Films that contain aluminium: band gap, electron affinity and ionisation energy

The table lists 10 films that contain aluminium with their band gap, electron affinity and ionisation energy. All values come from HSE06@PBE calculations run in GPAW. The atoms were not relaxed in these runs. That step had been done before, with PBEsol.

| crystal | crystal structure | film | band gap (eV) | electron affinity (eV) | ionisation energy (eV) |
|---|---|---|---|---|---|
| AlHO2(010) | Pnma | 5.7 Å | 6.2 | 2.35 | 8.548 |
| Al2GaN3(010) | – | 14 Å, Al at the surface | 3.6 | 2.94 | 6.553 |
| AlAs(10-10) | wurtzite | 6.9 Å | 2.3 | 3.55 | 5.805 |
| Al2GaP3(11-20) | P3m1 | 7.7 Å | 2.0 | 4.07 | 6.111 |
| AlIn3P4(11-20) | P3m1 | 6.1 Å | 1.9 | 4.09 | 5.968 |
| Al2SbP(11-20) | R3m | 8.2 Å | 1.5 | 3.98 | 5.440 |
| Al2GaAs2P(100) | Imm2 | 9.9 Å | 1.4 | 4.27 | 5.686 |
| Al6SbAs5(10-10) | P31m | 6.1 Å | 1.4 | 4.25 | 5.629 |
| AlIn4As2P3(010) | Cm | 6.2 Å | 1.1 | 4.50 | 5.593 |
| AlGa4InAs6(010) | Cm | 6.1 Å | 0.8 | 4.71 | 5.489 |

AlGa4InAs6(010) has the largest electron affinity here, 4.71 eV. AlHO2(010) has the smallest, 2.35 eV. Put the band gap next to the electron affinity. Where the band gap is larger, the electron affinity is mostly smaller.

Not every pair follows this. For Al2GaP3(11-20), the band gap is 2.0 eV, above the 1.5 eV of Al2SbP(11-20). But the electron affinity of Al2GaP3(11-20) is 4.07 eV, which is larger than the 3.98 eV of Al2SbP(11-20). Group the crystals. The 3 that contain indium have a mean electron affinity of 4.43 eV. The remaining ones have a mean of 3.63 eV.